The table lists the Poisson's ratio, bulk modulus and elastic constant C33 of 15 crystals of four elements, calculated with PET-OMAD-S+D3(BJ) in UPET 0.3.1.

```json
[
  {"crystal": "Y2Al3In3N8", "structure": "R-3m", "Poisson's ratio": 0.2687, "bulk modulus (GPa)": 198.6, "C33 (GPa)": 401.4},
  {"crystal": "Y2Al2In3N7", "structure": "R3m", "Poisson's ratio": 0.2762, "bulk modulus (GPa)": 192.4, "C33 (GPa)": 378.0},
  {"crystal": "Mg4Si3SnN8", "structure": "P3m1", "Poisson's ratio": 0.2843, "bulk modulus (GPa)": 153.4, "C33 (GPa)": 285.0},
  {"crystal": "Al2InSbAs2", "structure": "I-4m2", "Poisson's ratio": 0.2975, "bulk modulus (GPa)": 61.5, "C33 (GPa)": 87.0},
  {"crystal": "GaBAsN", "structure": "P-6m2", "Poisson's ratio": 0.3113, "bulk modulus (GPa)": 80.8, "C33 (GPa)": 41.3},
  {"crystal": "Y2Al3GaN6", "structure": "P3m1", "Poisson's ratio": 0.2522, "bulk modulus (GPa)": 210.0, "C33 (GPa)": 483.0},
  {"crystal": "Y2Sc2AlN5", "structure": "R3m", "Poisson's ratio": 0.2186, "bulk modulus (GPa)": 196.1, "C33 (GPa)": 408.3},
  {"crystal": "MgBeHgS3", "structure": "P3m1", "Poisson's ratio": 0.3647, "bulk modulus (GPa)": 68.1, "C33 (GPa)": 141.0},
  {"crystal": "Mg2ZnCdTe4", "structure": "P3m1", "Poisson's ratio": 0.3637, "bulk modulus (GPa)": 42.7, "C33 (GPa)": 73.6},
  {"crystal": "Al2InSb2As", "structure": "I-4m2", "Poisson's ratio": 0.3206, "bulk modulus (GPa)": 56.9, "C33 (GPa)": 76.0},
  {"crystal": "In4GeSb2Te", "structure": "I-42m", "Poisson's ratio": 0.3379, "bulk modulus (GPa)": 45.9, "C33 (GPa)": 59.2},
  {"crystal": "GaAg2BTe4", "structure": "I-4", "Poisson's ratio": 0.3630, "bulk modulus (GPa)": 60.7, "C33 (GPa)": 69.5},
  {"crystal": "NaVSeS", "structure": "P-6m2", "Poisson's ratio": 0.2290, "bulk modulus (GPa)": 79.7, "C33 (GPa)": 151.2},
  {"crystal": "Mg4SiSn3N8", "structure": "P3m1", "Poisson's ratio": 0.3272, "bulk modulus (GPa)": 134.3, "C33 (GPa)": 200.9},
  {"crystal": "Mg4AsBr3Cl2", "structure": "P-62m", "Poisson's ratio": 0.3712, "bulk modulus (GPa)": 35.5, "C33 (GPa)": 91.0}
]
```

Of the crystals listed, Y2Al3GaN6 has the highest elastic constant C33 (483.0 GPa) and GaBAsN the lowest (41.3 GPa). The table shows a broad positive relation between elastic constant C33 and bulk modulus: a higher elastic constant C33 usually accompanies a higher bulk modulus. An exception is Mg4AsBr3Cl2: its elastic constant C33 is higher than that of GaBAsN (91.0 GPa against 41.3 GPa), yet its bulk modulus is lower (35.5 GPa against 80.8 GPa). The 4 crystals that contain yttrium have a mean elastic constant C33 of 417.7 GPa, the remaining ones 116.0 GPa.